# Computed maximum zone-centre phonon frequency without LO shift and elastic constant C13 of crystals of four elements

The following 12 crystals of four elements were calculated with PET-OMat-S. The program was UPET. The table shows their maximum zone-centre phonon frequency without LO shift and elastic constant C13.

| crystal | structure | max. phonon at Γ, no LO shift (cm⁻¹) | C13 (GPa) |
|---|---|---|---|
| NbCuRhRu | P4mm | 219.6 | 148.44 |
| ScAl2FeO6 | P-3m1 | 732.0 | 127.04 |
| SrFe2PbO6 | P4/mmm | 506.5 | 86.35 |
| Ba2CuAuAs2 | P-6m2 | 153.0 | 30.33 |
| CsYV2O6 | P4/mmm | 765.6 | 94.26 |
| NaLiCu2Te2 | P-3m1 | 294.1 | 14.82 |
| BaLa3P3S | P-6m2 | 257.1 | 16.30 |
| MgZnGa2Ge2 | P3m1 | 188.5 | 38.49 |
| Sc3Al3Ga2Ru | P-62m | 351.6 | 75.23 |
| GeSnTeSe | P4/mmm | 97.6 | 6.73 |
| ZrTi3Nb2N6 | P3m1 | 557.4 | 209.75 |
| Hf2Ti2NbN5 | R3m | 546.5 | 198.13 |

The elastic constant C13 reaches its maximum for ZrTi3Nb2N6 and its minimum for GeSnTeSe. The two values are 209.75 GPa and 6.73 GPa. On the whole, the elastic constant C13 is higher where the maximum zone-centre phonon frequency without LO shift is higher. This is a tendency, not a law. Not every pair follows this. SrFe2PbO6 has a maximum zone-centre phonon frequency without LO shift of 506.5 cm⁻¹, and NbCuRhRu one of 219.6 cm⁻¹. The elastic constant C13 of SrFe2PbO6 is lower, however, at 86.35 GPa compared with 148.44 GPa. We may divide the table into two groups. The 3 crystals that contain niobium have a mean elastic constant C13 of 185.44 GPa. The others have one of 54.39 GPa. These calculations cannot tell us whether every crystal listed can be made. Some are known only on paper.